# Data set on tin-doped crystals that contain gallium: density of states near the Fermi level and substitution energy

In the table, 10 tin-doped crystals that contain gallium are listed together with their density of states near the Fermi level and substitution energy, obtained from PBEsol calculations performed in GPAW.

```
crystal     crystal structure                             defect  DOS within 0.4 eV of the Fermi level (states/eV per atom)  substitution energy (eV)
MnGa4                   Im-3m         Sn-doped, cell of 30 atoms                                                       0.39                      0.63
GaIn2Sb3                 P3m1         Sn-doped, cell of 24 atoms                                                       0.14                      0.60
LiGaTe2                   R3m         Sn-doped, cell of 28 atoms                                                       0.15                      0.60
GaIn2SbAs2               P3m1         Sn-doped, cell of 24 atoms                                                       0.15                      0.56
Al7Ga                    Cmmm         Sn-doped, cell of 32 atoms                                                       0.39                      0.50
Ga3Te4               I4_1/amd         Sn-doped, cell of 28 atoms                                                       0.32                      0.17
LiGaAg2               Heusler         Sn-doped, cell of 32 atoms                                                       0.27                      0.14
BaGa2                  P4/nmm         Sn-doped, cell of 24 atoms                                                       0.33                     -0.22
GaBSb2                    R3m         Sn-doped, cell of 28 atoms                                                       0.11                     -0.26
GaGeSbTe4                   –  Sn-doped, sheet, cell of 28 atoms                                                       0.41                     -0.34
```

The substitution energies and densities of states near the Fermi level in the table show no consistent connection. The lowest substitution energy was calculated for Sn-doped GaGeSbTe4, -0.34 eV, whereas Sn-doped MnGa4 reaches the highest substitution energy in the set, 0.63 eV. Neutral defects are considered, with energies referred to the pure elements as the source and sink of atoms.